Mean nearest-neighbour distance and work function for a set of single layers

Here are calculated values for 7 single layers, covering mean nearest-neighbour distance and work function, obtained with LDA using SIESTA 5.4.2.

| crystal | mean nearest-neighbour distance (Å) | work function (eV) |
|---|---|---|
| In2Te3 | 2.901 | 5.471 |
| ZrWTe4 | 2.768 | 5.175 |
| HfWTe4 | 2.762 | 5.167 |
| TiWTe4 | 2.726 | 5.176 |
| HfTiSe4 | 2.567 | 5.553 |
| CuS | 2.275 | 6.021 |
| TiBrO | 2.150 | 4.799 |

Of all the entries, CuS shows the largest work function (6.021 eV) and TiBrO the smallest (4.799 eV). The mean nearest-neighbour distance does not follow the work function in any clear way in this set.